Calculated bulk modulus and Young's modulus of crystals that contain carbon

For 15 crystals that contain carbon, the bulk modulus and Young's modulus are given in the following table. The values were obtained from calculations with MACE-MPA-0 in MACE.

```
crystal      structure  bulk modulus (GPa)  Young's modulus (GPa)
Ta5MoC6           Cmmm               384.2                    534
Zr2Hf4C5N           C2               285.4                    488
TaC          NiAs type               352.7                    422
Ti3NbCN3            Cm               264.7                    407
Ta3Nb4WC4         P3m1               275.0                    295
Ta4Nb2C3            Cm               276.3                    284
Hf3CN              R32               220.9                    269
VSi4C5            Imm2               194.4                    263
HfTiSi8C10          Cm               189.1                    253
Hf3WMo2C3N3       P31m               240.3                    245
Mn3GaC           Pm-3m               160.4                    230
TaCrWC            P3m1               207.0                    189
Ru2SiC            P2_1               150.1                    171
TiCO4            F-43m               130.6                     73
GeSnPb8C6        F-43m                63.3                     62
```

For Ta5MoC6, the Young's modulus is highest in the table, at 534 GPa. For GeSnPb8C6, it is lowest, at 62 GPa. When the crystals are compared in pairs, the one with the higher Young's modulus usually also has the higher bulk modulus. The trend does not hold everywhere. Compared with Ta4Nb2C3, Ti3NbCN3 has a higher Young's modulus (407 GPa against 284 GPa), but its bulk modulus is lower (264.7 GPa against 276.3 GPa).